Below are calculated values of formation energy, heat capacity at 300 K and elastic constant C13 for 10 crystals that contain antimony. All calculations used PET-OMAD-S in UPET.

\begin{tabular}{lrrrr}
\hline
crystal & structure & formation energy (eV/atom) & isobaric heat capacity at 300 K (J/(K·mol of atoms)) & C13 (GPa) \\
\hline
Cu2Sb & P4/nmm & 0.0091 & 25.25 & 81.3 \\
Al2SbP & P-4m2 & -0.2840 & 21.93 & 48.9 \\
Al2SbAs & P-4m2 & -0.2488 & 22.53 & 43.2 \\
AlIn2Sb2P & I-4m2 & -0.1081 & 23.34 & 39.6 \\
Ga2InSb3 & I-4m2 & -0.0970 & 24.07 & 34.7 \\
Ga4SbAs2P & R3m & -0.2512 & 23.29 & 32.6 \\
In4SbAs3 & P3m1 & -0.1482 & 23.98 & 29.6 \\
AlSb & wurtzite & -0.1148 & 22.81 & 28.9 \\
In2SbAs & R3m & -0.1150 & 24.06 & 26.6 \\
AlGa3Sb4 & R3m & -0.1216 & 23.68 & 24.6 \\
\hline
\end{tabular}

Cu2Sb has the highest heat capacity at 300 K in the table, 25.25 J/(K·mol of atoms), and Al2SbP the lowest, 21.93 J/(K·mol of atoms). Most crystals with a higher heat capacity at 300 K also show a higher formation energy. The tendency does not hold for In4SbAs3 and AlSb. Although In4SbAs3 has the higher heat capacity at 300 K, 23.98 J/(K·mol of atoms) against 22.81 J/(K·mol of atoms), its formation energy of −0.1482 eV/atom is lower than the −0.1148 eV/atom of AlSb. Another deviation occurs between In2SbAs and AlIn2Sb2P. The heat capacity at 300 K is higher for In2SbAs (24.06 J/(K·mol of atoms)) than for AlIn2Sb2P (23.34 J/(K·mol of atoms)), whereas the formation energy is lower for In2SbAs (−0.1150 eV/atom) than for AlIn2Sb2P (−0.1081 eV/atom). Averaged over the 5 crystals that contain aluminium, the heat capacity at 300 K is 22.86 J/(K·mol of atoms). Over the remaining crystals it is 24.13 J/(K·mol of atoms). The heat capacity at 300 K of AlIn2Sb2P, 23.34 J/(K·mol of atoms), is close to that of Ga4SbAs2P, 23.29 J/(K·mol of atoms). Their formation energies differ clearly: −0.1081 eV/atom against −0.2512 eV/atom.